Listed are 13 point defects in crystals that contain beryllium with their maximum atomic spin moment, maximum gap near the Fermi level and distance to the site's neighbours, as calculated in the unnamed plane-wave code with r2SCAN.

| crystal | crystal structure | defect | max. spin moment of an atom (μB) | max. gap near the Fermi level (eV) | mean distance to neighbours (Å) |
|---|---|---|---|---|---|
| BeAg2SnS4 | I-4 | V-doped, cell of 32 atoms | 1.1 | 0.48 | 2.24 |
| BeSiN2 | Pna2_1 | In-doped, cell of 32 atoms | 0.2 | 5.29 | 2.06 |
| MgBe4Se4S | Imm2 | P-doped, cell of 50 atoms | 0.3 | 2.31 | 2.34 |
| BeO | P4_2/mnm | H-doped, cell of 64 atoms | 0.1 | 5.38 | 1.73 |
| BeAg2SnSe4 | I-4 | Bi-doped, cell of 32 atoms | 0.2 | 0.23 | 2.53 |
| BaBe3O4 | P-62c | Cl-doped, cell of 64 atoms | 0.0 | 3.69 | 2.07 |
| BeTe | zinc blende | Ge-doped, cell of 54 atoms | 0.4 | 1.65 | 2.37 |
| BeSe | zinc blende | Ge-doped, cell of 54 atoms | 0.5 | 1.56 | 2.31 |
| KBe2BO3F2 | R32 | Cl-doped, cell of 36 atoms | 0.1 | 3.33 | 2.09 |
| CsBe2BO3F2 | R32 | Cl-doped, cell of 36 atoms | 0.1 | 5.98 | 1.79 |
| MgBe3O4 | I-42m | Ga-doped, cell of 64 atoms | 0.1 | 5.17 | 1.98 |
| Na2Be2O3 | P2_1/c | Hg-doped, cell of 28 atoms | 0.2 | 2.57 | 2.45 |
| BeCd3S4 | P-43m | Sb-doped, cell of 32 atoms | 0.2 | 1.12 | 2.43 |

A tendency showed between maximum gap near the Fermi level and distance to the site's neighbours: as one rose, the other mostly fell. Against this tendency, Hg-doped Na2Be2O3 had a larger maximum gap near the Fermi level than V-doped BeAg2SnS4 (2.57 eV and 0.48 eV) but a larger distance to the site's neighbours (2.45 Å and 2.24 Å).